For 9 point defects in crystals that contain oxygen, PBEsol calculations in the unnamed code yield the distance to the site's neighbours and maximum gap near the Fermi level shown in the table.

```json
[
  {"crystal": "YAlO3", "crystal structure": "Pnma", "defect": "8.33% P", "mean distance to neighbours (Å)": 2.28, "max. gap near the Fermi level (eV)": 3.219},
  {"crystal": "Ta2O5", "crystal structure": "C2/c", "defect": "Sb-doped, cell of 28 atoms", "mean distance to neighbours (Å)": 1.99, "max. gap near the Fermi level (eV)": 2.910},
  {"crystal": "BaO", "crystal structure": "NiAs type", "defect": "2.78% Br", "mean distance to neighbours (Å)": 3.02, "max. gap near the Fermi level (eV)": 2.411},
  {"crystal": "HfTi3O8", "crystal structure": "Immm", "defect": "Sn-doped, cell of 36 atoms", "mean distance to neighbours (Å)": 2.06, "max. gap near the Fermi level (eV)": 2.080},
  {"crystal": "BaTiO3", "crystal structure": "P4mm", "defect": "12.5% Sr", "mean distance to neighbours (Å)": 2.78, "max. gap near the Fermi level (eV)": 1.852},
  {"crystal": "CdHClO", "crystal structure": "P6_3mc", "defect": "N-doped, cell of 32 atoms", "mean distance to neighbours (Å)": 1.04, "max. gap near the Fermi level (eV)": 1.833},
  {"crystal": "GaCuW2O8", "crystal structure": "P2", "defect": "6.25% N", "mean distance to neighbours (Å)": 1.91, "max. gap near the Fermi level (eV)": 0.966},
  {"crystal": "MgZn3O4", "crystal structure": "Cm", "defect": "N-doped, −2.4% biaxial strain in the (11-20) plane, cell of 32 atoms", "mean distance to neighbours (Å)": 1.98, "max. gap near the Fermi level (eV)": 0.811},
  {"crystal": "ZnAg2SiO4", "crystal structure": "Pc", "defect": "Ga-doped, cell of 32 atoms", "mean distance to neighbours (Å)": 1.85, "max. gap near the Fermi level (eV)": 0.439}
]
```

A larger distance to the site's neighbours usually goes with a larger maximum gap near the Fermi level in this set. One exception is BaTiO3 with 12.5% Sr compared with Sb-doped Ta2O5. Its distance to the site's neighbours is larger (2.78 Å against 1.99 Å), while its maximum gap near the Fermi level is smaller (1.852 eV against 2.910 eV). YAlO3 with 8.33% P and BaO with 2.78% Br form another counterexample. BaO with 2.78% Br carries the larger distance to the site's neighbours of the two, 3.02 Å to 2.28 Å, yet BaO with 2.78% Br ends up with a smaller maximum gap near the Fermi level, 2.411 eV versus 3.219 eV. The maximum gap near the Fermi level ranges from 0.439 eV for Ga-doped ZnAg2SiO4 up to 3.219 eV for YAlO3 with 8.33% P. The distance to the site's neighbours hardly separates Sb-doped Ta2O5 (1.99 Å) from N-doped MgZn3O4 (1.98 Å), while the maximum gap near the Fermi level does: 2.910 eV against 0.811 eV.